## Crystals that contain lutetium: calculated band gaps

I calculated the band gaps of 11 crystals that contain lutetium with PBEsol in GPAW and list the results in the table below. The geometries come from an earlier relaxation with r2SCAN, not from the method used for the properties. The mean atomic mass in the table is not a result of the calculations but follows directly from each formula.

```
crystal    structure  mean atomic mass (u)  band gap (eV)
LuNb2AlO8         Cm                    43           3.12
NaLuSeS       I4_1md                    77           1.80
LuScTa2O8         Cm                    59           3.60
Lu2BeP2S       P-6m2                    75           0.80
LuPtSn         P-62m                   163           0.00
LaLuO3        P2_1/m                    72           3.82
LuYTa2O8          C2                    63           4.02
LuNbO4          Cmmm                    55           2.27
Lu2Ga8Cu      P4/mmm                    88           0.00
LuYSc2O6         R32                    45           3.48
LuYAl2O6         R32                    41           5.21
```

- In general, the band gap is smaller where the mean atomic mass is higher, although the trend is not strict.
- An exception is found for LuYTa2O8 and LuNb2AlO8: the mean atomic mass of LuYTa2O8 is higher (63 u against 43 u), yet its band gap is larger (4.02 eV against 3.12 eV).
- The mean band gap is 3.65 eV for the 7 crystals that contain oxygen and 0.65 eV for those that do not.

The band gaps from PBEsol should be read as lower than what experiments usually find.